Table of birefringence, formation energy and refractive index, crystals that contain cadmium

Calculated values of birefringence, formation energy and refractive index follow for 6 crystals that contain cadmium. Method: PBE. Program: VASP.

| crystal | structure | birefringence, extraordinary less ordinary index | formation energy (eV/atom) | long-wavelength refractive index |
|---|---|---|---|---|
| Ca3CdF8 | Pm-3m | 0.0000 | −3.49 | 1.5 |
| CsCdBr3 | P6_3/mmc | 0.0707 | −1.36 | 1.8 |
| Sr3CdF8 | Pm-3m | 0.0000 | −3.48 | 1.5 |
| RbKCd2F6 | Fm-3m | 0.0000 | −2.43 | 1.5 |
| CdSiO3 | R-3c | −0.0219 | −1.83 | 2.1 |
| Zn6BeCdS8 | P-42m | −0.0037 | −0.80 | 2.4 |

The trend is positive. Crystals whose refractive index is higher usually show a higher formation energy. The trend fails for CdSiO3 and CsCdBr3. Of the two, CdSiO3 has the higher refractive index, at 2.1 against 1.8. Yet its formation energy of −1.83 eV/atom is lower than the −1.36 eV/atom of CsCdBr3. The formation energy of Zn6BeCdS8 is the highest in the set (−0.80 eV/atom). The formation energy of Ca3CdF8 is the lowest (−3.49 eV/atom). Grouped by whether they contain fluorine: mean formation energy is −3.13 eV/atom for the 3 that do and −1.33 eV/atom for those that do not.